The table lists the bulk modulus, mean nearest-neighbour distance and electronic permittivity of 7 crystals that contain oxygen. We calculate all values with PBEsol in VASP.

| crystal | structure | bulk modulus (GPa) | mean nearest-neighbour distance (Å) | electronic relative permittivity |
|---|---|---|---|---|
| SrCaO2 | R-3m | 103 | 2.46 | 3.89 |
| Li8SeO3 | Pm-3m | 62 | 2.13 | 3.52 |
| LiLa2TaO6 | P2_1/c | 104 | 2.08 | 4.82 |
| HfZn2O4 | spinel | 173 | 2.00 | 4.53 |
| ScAlO3 | R3m | 206 | 1.91 | 4.10 |
| HfSi2GeO8 | P-1 | 255 | 1.81 | 4.19 |
| AlAsO4 | P3_221 | 30 | 1.71 | 2.75 |

With 2.46 Å, SrCaO2 reaches the largest mean nearest-neighbour distance of the set. AlAsO4 marks the other end with 1.71 Å. The bulk modulus and the mean nearest-neighbour distance show no clear relation in this table.